## Calculated mean nearest-neighbour distance and surface energy of films with (0001) faces

Below are 14 films with (0001) faces with their mean nearest-neighbour distance and surface energy. The values come from calculations with PET-OMAD-S, run in UPET.

| crystal | crystal structure | film | mean nearest-neighbour distance (Å) | surface energy (J/m²) |
|---|---|---|---|---|
| Rb3Sb(0001) | P6_3/mmc | 16.7 Å | 3.669 | 0.153 |
| Al2Sn(0001) | P6_222 | 13.0 Å | 2.875 | 0.541 |
| Li3Ag(0001) | P6_3/mmc | 11.6 Å | 2.740 | 0.604 |
| MgNiO3(0001) | R-3 | 18.0 Å | 1.887 | 0.878 |
| Ag(0001) | hcp | 7.1 Å | 2.854 | 0.983 |
| Pd(0001) | hcp | 13.7 Å | 2.719 | 1.457 |
| NbGe2(0001) | P6_222 | 4.5 Å | 2.606 | 1.672 |
| HfPd3(0001) | P6_3/mmc | 20.9 Å | 2.736 | 1.682 |
| TaSiGe(0001) | P3_212 | 11.1 Å | 2.594 | 1.968 |
| NbSi2(0001) | P6_422 | 13.1 Å | 2.551 | 2.131 |
| GaMoSi(0001) | P3_212 | 8.8 Å | 2.535 | 2.172 |
| Rh3Mo(0001) | P6_3/mmc | 8.7 Å | 2.557 | 2.353 |
| Si3N4(0001) | P6_3/m | 5.9 Å | 1.663 | 2.745 |
| Fe(0001) | hcp | 7.6 Å | 2.308 | 2.780 |

The mean nearest-neighbour distance and the surface energy tend to move in opposite directions. A larger mean nearest-neighbour distance mostly goes with a lower surface energy. TaSiGe(0001) is an exception. Its mean nearest-neighbour distance is larger than that of MgNiO3(0001) (2.594 Å against 1.887 Å). But its surface energy is higher: 1.968 J/m² against 0.878 J/m².